Films with (110) faces: work function and density of states near the Fermi level

We calculate the work function and density of states near the Fermi level of 12 films with (110) faces with vdW-DF-C09, using SIESTA, and collect the results in the table below. We use crystal structures that were previously relaxed with PBE.

```
crystal	crystal structure	film	work function (eV)	DOS within 0.2 eV of the Fermi level (states/eV per atom)
Sc2BC2(110)	–	9 Å, Sc at the surface	3.30	0.314
LiScBC2(110)	–	9 Å, Li at the surface	4.77	0.366
GaInSe2(110)	P4/mmm	5.8 Å	4.62	0.403
Hf3TiC2N2(110)	P4mm	11.4 Å	3.03	0.237
ScVSi4(110)	F222	6.3 Å	4.05	0.480
MnNi2Si(110)	–	8 Å, Mn at the surface	4.57	0.600
B7Sb2P5(110)	–	11 Å, Sb at the surface	4.07	0.146
MnFeNi4Si2(110)	–	8 Å, Fe at the surface	4.69	0.852
ScBeBC2(110)	–	9 Å, Be at the surface	5.62	0.434
LuAuSn(110)	half-Heusler	9.4 Å	3.71	0.443
ScGaBC2(110)	–	9 Å, Ga at the surface	4.98	0.347
WSi2(110)	I4/mmm	11.4 Å	4.33	0.472
```

We find no clear connection between the work function and the density of states near the Fermi level of these crystals. Close agreement in work function, 4.62 eV for GaInSe2(110) and 4.69 eV for MnFeNi4Si2(110), comes with a clear difference in density of states near the Fermi level, 0.403 states/eV per atom and 0.852 states/eV per atom. Of all crystals listed, ScBeBC2(110) shows the largest work function, at 5.62 eV, while Hf3TiC2N2(110) shows the smallest, at 3.03 eV.